**Crystals of two elements, calculated maximum atomic spin moment and band gap**

Below are maximum atomic spin moment and band gap of 6 crystals of two elements. We calculated them with the unnamed plane-wave code at the PBE0 level. All calculations start from structures relaxed with PBE. The mean atomic mass follows directly from each formula.

| crystal | structure | mean atomic mass (u) | max. spin moment of an atom (μB) | band gap (eV) |
|---|---|---|---|---|
| Gd2O3 | Ia-3 | 72.50 | 6.882 | 5.7 |
| FeF2 | rutile | 31.28 | 3.452 | 4.4 |
| MnO | R-3m | 35.47 | 4.256 | 3.6 |
| MnS | R-3m | 43.50 | 4.385 | 3.6 |
| MnSe | rock salt | 66.95 | 4.459 | 3.2 |
| MnSe | NiAs type | 66.95 | 4.404 | 2.5 |

On the whole, the mean atomic mass is higher in crystals whose maximum atomic spin moment is larger. MnS has a maximum atomic spin moment of 4.385 μB and MnSe (NiAs type) one of 4.404 μB. Their mean atomic mass values, 43.50 u and 66.95 u, lie well apart.